## Calculated values of refractive index at 589 nm, onset of strong absorption and extinction coefficient at 193 nm for crystals of four elements

For 9 crystals of four elements, the refractive index at 589 nm, onset of strong absorption and extinction coefficient at 193 nm were calculated with r2SCAN (shifted to the G0W0@r2SCAN gap), using VASP, and are given in the following table.

\begin{tabular}{lrrr}
\hline
crystal & refractive index at 589 nm & onset of absorption above 10 per μm (eV) & extinction coefficient at 193 nm \\
\hline
MgBeGe2P4 (I-4) & 3.258 & 2.9 & 2.819 \\
Mg3BeGe4P8 (C2) & 3.192 & 2.9 & 2.641 \\
Sc2In2P3F3 (C2) & 3.235 & 2.4 & 1.661 \\
CuBSeS (I2\_12\_12\_1) & 3.054 & 3.3 & 1.136 \\
CuBSeS (P-4) & 3.044 & 3.3 & 1.089 \\
Mg2GaAgS4 (I-42m) & 2.192 & 4.6 & 0.837 \\
Ba2ZrTiO6 (P4/mmm) & 2.196 & 4.5 & 0.616 \\
SrCaZr2O6 (P4/mmm) & 1.968 & 6.2 & 0.311 \\
SrCaSn2O6 (P4/mmm) & 1.855 & 5.8 & 0.187 \\
\hline
\end{tabular}

Crystals with a higher extinction coefficient at 193 nm tend to have a higher refractive index at 589 nm as well. A counterexample is provided by Mg3BeGe4P8 and Sc2In2P3F3. The extinction coefficient at 193 nm is 2.641 for Mg3BeGe4P8 and 1.661 for Sc2In2P3F3, so that of Mg3BeGe4P8 is higher. The refractive index at 589 nm is 3.192 for Mg3BeGe4P8 and 3.235 for Sc2In2P3F3, so that of Mg3BeGe4P8 is lower. Of all crystals listed, MgBeGe2P4 has the highest extinction coefficient at 193 nm (2.819) and SrCaSn2O6 the lowest (0.187). Averaged over the 3 crystals that contain phosphorus, the extinction coefficient at 193 nm is 2.374, compared with 0.696 for the others. Not all of these crystals are necessarily accessible in practice. Calculations of this kind do not settle the question, and some of the crystals exist only on paper.